# Minimum direct gaps of crystals that contain copper

Here are 9 crystals that contain copper with their minimum direct gaps. The values come from PBE calculations run in CP2K. The geometries used here were relaxed with PBEsol first. Mean atomic mass comes from the formula alone, not from the calculations.

| crystal | structure | minimum direct gap (eV) | mean atomic mass (u) |
|---|---|---|---|
| Cs2ScCuCl6 | P-3m1 | 1.61 | 59 |
| Cu7AgO4 | P2/m | 0.58 | 51 |
| TaNbCu6Te8 | P-42m | 1.28 | 105 |
| Y3CuTeSeS3 | P-6 | 1.71 | 70 |
| LiCuB2C2 | P-3m1 | 1.06 | 19 |
| CuAgS | Cmcm | 0.38 | 68 |
| CuAuRe2O8 | I-4 | 0.68 | 63 |
| ScAl2Cu3O6 | C2/m | 2.04 | 32 |
| KCuO | I4/mmm | 1.54 | 40 |

The minimum direct gap runs from 0.38 eV for CuAgS up to 2.04 eV for ScAl2Cu3O6. Mean atomic mass and minimum direct gap show no clear connection in this set of crystals.